Using VASP 6.6.1 and r2SCAN, the distance to the site's neighbours and maximum atomic spin moment were calculated for 6 point defects in crystals that contain phosphorus. The results are tabulated below.

| crystal | crystal structure | defect | mean distance to neighbours (Å) | max. spin moment of an atom (μB) |
|---|---|---|---|---|
| Ca2PI | R-3m | 25% Se | 3.119 | 0.228 |
| GaAlP2 | R3m | S-doped, cell of 28 atoms | 2.456 | 0.276 |
| AlPO4 | C222_1 | Pb-doped, cell of 24 atoms | 2.211 | 0.218 |
| LiVPO5 | Pnma | Zn-doped, cell of 32 atoms | 2.098 | 1.304 |
| CrPO4 | Cmcm | 16.7% Sn | 1.919 | 2.844 |
| BPO4 | I-4 | 20% Zn | 1.872 | 0.125 |

The largest distance to the site's neighbours in the table belongs to Ca2PI with 25% Se (3.119 Å), and the smallest to BPO4 with 20% Zn (1.872 Å). The maximum atomic spin moments and distances to the site's neighbours listed here do not follow each other in any evident way.